Surface energy and mean nearest-neighbour distance of 12 films with (111) faces, from SevenNet-l3i5 calculations in SevenNet.

\begin{tabular}{lrrrr}
\hline
crystal & crystal structure & film & surface energy (J/m²) & mean nearest-neighbour distance (Å) \\
\hline
Ni(111) & fcc & 14.0 Å & 1.9 & 2.479 \\
Co(111) & fcc & 8.1 Å & 1.9 & 2.446 \\
Ni3Pt(111) & Cu3Au type & 4.2 Å & 1.6 & 2.463 \\
NiCu3(111) & Cu3Au type & 8.2 Å & 1.4 & 2.515 \\
Cu(111) & fcc & 8.3 Å & 1.4 & 2.550 \\
CoSi2(111) & fluorite & 15.5 Å & 1.3 & 2.308 \\
Au3Pt(111) & Cu3Au type & 7.0 Å & 1.0 & 2.833 \\
Ti3Ag(111) & Cu3Au type & 11.7 Å & 1.0 & 2.768 \\
Au(111) & fcc & 9.4 Å & 0.7 & 2.946 \\
Mg2Sn(111) & antifluorite & 15.6 Å & 0.4 & 2.916 \\
LaSn3(111) & Cu3Au type & 5.6 Å & 0.3 & 3.126 \\
Sr3Ca(111) & Cu3Au type & 13.6 Å & 0.1 & 4.119 \\
\hline
\end{tabular}

- Mostly, a crystal with a higher surface energy has a smaller mean nearest-neighbour distance.
- Ni(111) and CoSi2(111) go against this. Ni(111) has the higher surface energy (1.9 J/m² against 1.3 J/m²) but a larger mean nearest-neighbour distance (2.479 Å against 2.308 Å).
- Crystals that contain nickel (3 of them) average 1.6 J/m² in surface energy, against 0.9 J/m² for the others.